### Computed density and net spin moment per atom of crystals of space group P1

This entry collects the density and net spin moment per atom of 13 crystals of space group P1. All values come from PBE calculations run in the unnamed plane-wave code.

```
crystal	density (g/cm³)	net moment per atom (μB)
Fe4NiPd3Pt4	13.447	1.3
Fe2NiPdPt2	13.351	1.3
CrW4MoN6	13.261	0.2
Fe4Ni3PdPt4	13.244	1.3
Co2NiCu3Ir2	12.578	0.6
Ti3WO8	6.238	0.1
Ti2TaVO8	5.733	0.2
ZnNiO2	5.619	0.0
Li2CuWMoO8	5.492	0.1
MnZnO2	4.992	0.0
Na3LiFe4Se8	3.707	0.0
Na3LiFe4O8	3.365	0.0
TiVP4O14	2.776	0.1
```

At 13.447 g/cm³, the density of Fe4NiPd3Pt4 is the highest listed, whereas that of TiVP4O14, at 2.776 g/cm³, is the lowest. Sorting the table by net spin moment per atom shows the density changing in the same direction in most cases, if not in all.

Compare TiVP4O14 with ZnNiO2. The former has the larger net spin moment per atom, 0.1 μB against 0.0 μB, but its density is lower, 2.776 g/cm³ against 5.619 g/cm³. A mean density of 13.347 g/cm³ is found for the 3 crystals that contain palladium, compared with 6.376 g/cm³ for all other entries.